### Results for crystals that contain sulfur: density and volume per atom

The table below lists the density and volume per atom of 16 crystals that contain sulfur, all of which I calculated with PBE+D3(BJ) in GPAW.

```
crystal    structure  density (g/cm³)  volume per atom (Å³)
In4Te2SeS         Cm              5.5                 30.94
Ga4TeSe2S       P2/m              4.9                 25.25
Zr2TeSeS2       P3m1              5.2                 23.77
Sb2S3           R-3m              4.8                 23.52
Hf3TeS5           R3              6.5                 23.33
HfMoTe2S2       P3m1              7.3                 22.44
ZrTiSeS3        P3m1              4.2                 20.55
AlGa2InS6         Cm              3.9                 20.35
PtIrTe2S2         Cm              9.8                 19.90
TiTaSnS6        P3m1              5.1                 19.69
Ta2WMoS8        P3m1              6.9                 18.08
TiTaMo2S8       P3m1              5.2                 17.90
PtS2       CdI2 type              8.3                 17.21
PtSO             R3m              8.0                 16.85
AsHS3            R-3              3.5                 16.23
RuS2       CdI2 type              5.7                 16.10
```

The volume per atom and the density do not seem to be related in any clear way here. To get the density, I divided the mean atomic mass in u by the volume per atom in Å³ and multiplied the result by 1.6605, which gives g/cm³. The mean density is 8.7 g/cm³ among the 3 crystals that contain platinum and 5.3 g/cm³ among those that do not.